### Calculated bulk modulus, mean nearest-neighbour distance, band gap and density of crystals of space group Fm-3m

This table holds the bulk modulus, mean nearest-neighbour distance, band gap and density for 6 crystals of space group Fm-3m. None of it is measured: the numbers were computed with r2SCAN, using VASP.

| crystal | bulk modulus (GPa) | mean nearest-neighbour distance (Å) | band gap (eV) | density (g/cm³) |
|---|---|---|---|---|
| Ba2NiWO6 | 144.97 | 2.1368 | 2.48 | 7.728 |
| Sr2YFeO6 | 154.89 | 2.0797 | 0.72 | 5.310 |
| SrGe2PbO6 | 192.97 | 2.0724 | 0.44 | 7.936 |
| V3Cr | 214.74 | 2.5442 | 0.00 | 6.707 |
| Nb3Ag | 170.14 | 2.8499 | 0.00 | 9.006 |
| Au7W | 174.23 | 2.9057 | 0.00 | 18.697 |

The mean nearest-neighbour distance ranges from 2.0724 Å for SrGe2PbO6 up to 2.9057 Å for Au7W. The mean nearest-neighbour distance and the band gap mostly move in opposite directions here, with a few crystals out of step. For Ba2NiWO6 and SrGe2PbO6 the rule breaks down. The mean nearest-neighbour distance is 2.1368 Å for Ba2NiWO6 and 2.0724 Å for SrGe2PbO6, while the band gap is 2.48 eV for Ba2NiWO6 and 0.44 eV for SrGe2PbO6, so the band gap of Ba2NiWO6 is larger.